### Computed shear modulus, minimum optical phonon frequency and formation energy for crystals of space group Pm that contain silicon

We calculated the shear modulus, minimum optical phonon frequency and formation energy of 18 crystals of space group Pm that contain silicon. The method was PET-MAD-S 1.6, and the runs were done in UPET.

| crystal | shear modulus (GPa) | min. optical phonon at Γ (cm⁻¹) | formation energy (eV/atom) |
|---|---|---|---|
| Si5C7 | 190.5 | 155 | 0.4848 |
| Ta2W2Si5Ge3 | 142.3 | 116 | -0.1840 |
| HfNb3Si4 | 109.2 | 135 | -0.7202 |
| Zr3Nb5Si8 | 104.6 | 118 | -0.7839 |
| ZrV3Si4 | 103.5 | 168 | -0.5125 |
| HfTi2TaSi8 | 97.2 | 113 | -0.4958 |
| NbSiC2 | 94.5 | 86 | -0.0434 |
| Hf3Ti5Si8 | 93.3 | 107 | -0.8073 |
| Zr3HfSi4 | 90.1 | 121 | -0.9588 |
| ZrHf3Si4 | 90.0 | 109 | -0.8907 |
| ZrTi3Si3Ge | 82.6 | 133 | -0.7847 |
| ZrIr3Si3Ge | 73.0 | 45 | -0.6156 |
| Si2PbN4 | 72.9 | 56 | -0.2798 |
| Si3GeSnC3 | 55.7 | 107 | 0.4101 |
| Ti4Pd3PtSi8 | 52.2 | 56 | -0.5190 |
| ZrHfTaSi | 46.5 | 49 | -0.2735 |
| ZrHfPdSi | 43.1 | 88 | -0.7123 |
| Mg3In3Si2 | 13.1 | 31 | 0.0870 |

Now compare the minimum optical phonon frequency with the shear modulus. Crystals whose minimum optical phonon frequency is higher mostly have a higher shear modulus too. This is a tendency, not a strict rule. ZrHfPdSi and ZrIr3Si3Ge break the pattern. The minimum optical phonon frequency of ZrHfPdSi is higher: 88 cm⁻¹ against 45 cm⁻¹. But its shear modulus is lower: 43.1 GPa against 73.0 GPa. Si5C7 has the highest shear modulus here, 190.5 GPa. Mg3In3Si2 has the lowest, 13.1 GPa.

One caveat: these calculations say nothing about whether each crystal can be made. Some are only known on paper.